The band gap and mean nearest-neighbour distance of crystals that contain sodium

The table below lists the band gap and mean nearest-neighbour distance of 11 crystals that contain sodium, all of which were calculated with PBEsol in VASP 6.6.1.

| crystal | band gap (eV) | mean nearest-neighbour distance (Å) |
|---|---|---|
| NaH2ClO (Cmcm) | 5.1 | 1.490 |
| NaLaTa2O7 (I-4m2) | 2.2 | 2.033 |
| NaTlTe2 (I-4m2) | 0.0 | 3.176 |
| NaIn2AgSe4 (I-4) | 0.6 | 2.626 |
| NaPt3B (P6/mmm) | 0.0 | 2.264 |
| KNaHgTe2 (P-4m2) | 0.0 | 3.070 |
| NaMnO2 (P-1) | 1.3 | 2.013 |
| NaSn2As2 (R-3m) | 0.0 | 2.764 |
| Na2ZnSnO4 (P-1) | 1.9 | 2.163 |
| Na4Mn4As3P (P4mm) | 0.2 | 2.629 |
| NaLi2Ga2 (I4/mmm) | 0.0 | 2.637 |

Looking across the table, the mean nearest-neighbour distance and the band gap mostly move in opposite directions, so that a larger mean nearest-neighbour distance usually comes with a smaller band gap. Against this trend, Na4Mn4As3P combines a larger mean nearest-neighbour distance than NaPt3B (2.629 Å versus 2.264 Å) with a band gap that is larger (0.2 eV versus 0.0 eV). The largest mean nearest-neighbour distance in the table belongs to NaTlTe2 (3.176 Å), and the smallest to NaH2ClO (1.490 Å).